**Band gaps across a set of crystals that contain bromine**

In the unnamed code, with LDA, the band gaps were calculated for 12 crystals that contain bromine, and the table reports the results. Unlike the other columns, the mean atomic mass comes from the formula rather than from the calculations.

| crystal | structure | band gap (eV) | mean atomic mass (u) |
|---|---|---|---|
| TlBr | zinc blende | 2.4 | 142.14 |
| TlBr | Cmcm | 1.6 | 142.14 |
| TlBr | Fm-3m | 1.5 | 142.14 |
| AuBr | I4_1/amd | 1.2 | 138.44 |
| BaBr2 | Pnma | 3.9 | 99.05 |
| SnBr4 | P2_1/c | 2.1 | 87.67 |
| MnBr2 | CdI2 type | 3.5 | 71.58 |
| KBr | zinc blende | 4.1 | 59.50 |
| NaBr | rock salt | 4.1 | 51.45 |
| LiBr | rock salt | 5.2 | 43.42 |
| LiBr | zinc blende | 4.8 | 43.42 |
| LiBr | P6_3mc | 4.8 | 43.42 |

At 5.2 eV, the band gap of LiBr (rock salt) is the largest in the set. That of AuBr, 1.2 eV, is the smallest. Where the mean atomic mass is higher, the band gap is usually smaller. An exception is TlBr (zinc blende) against AuBr: TlBr (zinc blende) has the higher mean atomic mass of the two (142.14 u against 138.44 u), yet its band gap of 2.4 eV is larger than that of AuBr (1.2 eV). On average, the band gap is 4.9 eV for the 3 crystals that contain lithium and 2.7 eV for the rest.